The table below lists the minimum optical phonon frequency, shear modulus, volume per atom and density of 9 crystals of space group Immm, all calculated with MACE-MPA-0 in MACE.

| crystal | min. optical phonon at Γ (cm⁻¹) | shear modulus (GPa) | volume per atom (Å³) | density (g/cm³) |
|---|---|---|---|---|
| TiSi2GeO8 | 150.8 | 161 | 9.1 | 4.7 |
| Y2Sc5N7 | 113.4 | 145 | 12.5 | 4.7 |
| Nb2VCN2 | 55.5 | 115 | 10.4 | 7.4 |
| La3Si2N3O4 | 74.8 | 97 | 12.1 | 6.6 |
| Ir3WO8 | 97.9 | 80 | 11.4 | 10.8 |
| Mn2Co3 | 114.9 | 79 | 11.1 | 8.6 |
| La3Ge2N3O4 | 50.8 | 79 | 13.1 | 7.1 |
| La3Sn2N3O4 | -173.8 | 62 | 14.8 | 7.1 |
| Hf2TiO6 | -123.2 | 61 | 10.4 | 8.9 |

Among the crystals in the table, TiSi2GeO8 has the highest minimum optical phonon frequency at 150.8 cm⁻¹, and La3Sn2N3O4 has the lowest at -173.8 cm⁻¹. As a rule of thumb for this set, the higher the shear modulus, the higher the minimum optical phonon frequency, with some exceptions. The trend does not hold for Nb2VCN2 and Mn2Co3. Nb2VCN2 has a higher shear modulus than Mn2Co3 (115 GPa and 79 GPa). Its minimum optical phonon frequency of 55.5 cm⁻¹ is still lower than the 114.9 cm⁻¹ of Mn2Co3. Along La3Si2N3O4 74.8 cm⁻¹, La3Ge2N3O4 50.8 cm⁻¹, La3Sn2N3O4 -173.8 cm⁻¹, where one element descends its group, the minimum optical phonon frequency drops steadily from one member to the next. In the phonon table below, a negative frequency stands for an imaginary one. An imaginary frequency means the structure is not stable in this form. The calculations do not tell us which of these crystals can be made, and a few of them have only been studied on paper.